Crystals that contain aluminium and their computed minimum direct gap, effective electron mass and effective hole mass

Here we have 7 crystals that contain aluminium. Their minimum direct gap, effective electron mass and effective hole mass were computed with PBE, using GPAW. The structures used here had already been relaxed with PBEsol.

| crystal | structure | minimum direct gap (eV) | electron mass (mₑ) | hole mass (mₑ) |
|---|---|---|---|---|
| LaYAl2O6 | R32 | 4.634 | 1.305 | 1.00 |
| ScAlGa2S6 | R3 | 1.694 | 0.534 | 0.89 |
| Al2AsP | F-43m | 1.414 | 0.318 | 0.29 |
| LaAl2BiO6 | I-42m | 2.692 | 0.302 | 1.19 |
| ZnAl2SnN4 | Pm | 0.822 | 0.171 | 0.51 |
| AlGa2As2P | P3m1 | 1.047 | 0.094 | 0.18 |
| Al2GaSb3 | I-4m2 | 0.766 | 0.075 | 0.13 |

If you compare crystals two at a time, the one with the larger effective electron mass mostly also has the larger minimum direct gap. The tendency does not hold for ScAlGa2S6 and LaAl2BiO6. The effective electron mass is 0.534 mₑ for ScAlGa2S6 and 0.302 mₑ for LaAl2BiO6, while the minimum direct gap is 1.694 eV and 2.692 eV respectively, so the minimum direct gap of ScAlGa2S6 is smaller. Averaged over the 3 crystals that contain gallium, the minimum direct gap is 1.169 eV, compared with 2.391 eV for the rest.